Calculated work function, mean nearest-neighbour distance and surface energy of films that contain lutetium

The following table contains calculated values of the work function, mean nearest-neighbour distance and surface energy for 10 films that contain lutetium. The calculations were performed in the unnamed code with PBEsol.

```json
[
  {"crystal": "LaLu(11-20)", "crystal structure": "WC type", "film": "5.3 Å", "work function (eV)": 2.9, "mean nearest-neighbour distance (Å)": 3.33, "surface energy (J/m²)": 1.004},
  {"crystal": "LuZr(010)", "crystal structure": "Cm", "film": "8.2 Å", "work function (eV)": 3.1, "mean nearest-neighbour distance (Å)": 3.07, "surface energy (J/m²)": 1.484},
  {"crystal": "ThLuAl6(11-20)", "crystal structure": "P-6m2", "film": "6.3 Å", "work function (eV)": 3.9, "mean nearest-neighbour distance (Å)": 2.80, "surface energy (J/m²)": 1.527},
  {"crystal": "Lu4Zn2CuIr(10-10)", "crystal structure": "R-3m", "film": "5.5 Å", "work function (eV)": 3.4, "mean nearest-neighbour distance (Å)": 2.76, "surface energy (J/m²)": 1.506},
  {"crystal": "LuS(001)", "crystal structure": "rock salt", "film": "10.6 Å", "work function (eV)": 2.5, "mean nearest-neighbour distance (Å)": 2.61, "surface energy (J/m²)": 0.726},
  {"crystal": "LuNi4P2(001)", "crystal structure": "P4_2/mnm", "film": "7.1 Å", "work function (eV)": 4.5, "mean nearest-neighbour distance (Å)": 2.28, "surface energy (J/m²)": 2.162},
  {"crystal": "Lu3InN4(010)", "crystal structure": "C2/m", "film": "5.0 Å", "work function (eV)": 3.5, "mean nearest-neighbour distance (Å)": 2.19, "surface energy (J/m²)": 2.618},
  {"crystal": "Ba2LuCu3O6(101)", "crystal structure": "P4/mmm", "film": "7.2 Å", "work function (eV)": 3.4, "mean nearest-neighbour distance (Å)": 2.01, "surface energy (J/m²)": 0.901},
  {"crystal": "Lu2AlGaB8(010)", "crystal structure": "Amm2", "film": "9.2 Å", "work function (eV)": 4.2, "mean nearest-neighbour distance (Å)": 1.95, "surface energy (J/m²)": 2.967},
  {"crystal": "LuC2(100)", "crystal structure": "I4/mmm", "film": "8.8 Å", "work function (eV)": 3.5, "mean nearest-neighbour distance (Å)": 1.66, "surface energy (J/m²)": 1.467}
]
```

In general, crystals with a larger work function also have a higher surface energy, although the relation is not strict. One exception is LuC2(100), compared with Lu4Zn2CuIr(10-10). Although the work function of LuC2(100) is larger (3.5 eV against 3.4 eV), its surface energy (1.467 J/m²) is lower than that of Lu4Zn2CuIr(10-10) (1.506 J/m²). The highest surface energy in the table belongs to Lu2AlGaB8(010) (2.967 J/m²). The lowest belongs to LuS(001) (0.726 J/m²).